The following values of minimum direct gaps were calculated for 13 crystals of space group I-4 with mBJ, using VASP 6.6.1. All structures were relaxed with r2SCAN before these calculations. Unlike the other columns, the mean atomic mass follows directly from the formula.

```
crystal     minimum direct gap (eV)  mean atomic mass (u)
LiGeBO4                       7.331                 22.05
SiGeO4                        7.701                 27.45
ZrSi4GeN8                     3.589                 27.73
Li2BeSnS4                     3.519                 33.73
LaYV2O8                       3.645                 38.14
AlAsS4                        2.746                 38.36
NaScW2O8                      4.297                 46.97
ZnCu2GeS4                     1.281                 49.17
NaLaW2O8                      4.873                 54.80
CdCuAgSiS4                    1.711                 55.02
BeAg2SnS4                     1.821                 58.96
BaZrHfSnO6                    3.495                 62.17
Cd2GeSnAs4                    0.442                 89.48
```

At 7.701 eV, the minimum direct gap of SiGeO4 is the largest in the set. That of Cd2GeSnAs4, 0.442 eV, is the smallest. In most cases, a higher mean atomic mass goes with a smaller minimum direct gap. NaLaW2O8 and Li2BeSnS4 run against this tendency: NaLaW2O8 has the higher mean atomic mass (54.80 u against 33.73 u), yet its minimum direct gap is larger (4.873 eV against 3.519 eV). Crystals that contain oxygen, 6 in number, average a minimum direct gap of 5.224 eV. The rest average 2.158 eV. NaLaW2O8 and CdCuAgSiS4 have nearly the same mean atomic mass (54.80 u and 55.02 u), but their minimum direct gap differs clearly: 4.873 eV against 1.711 eV.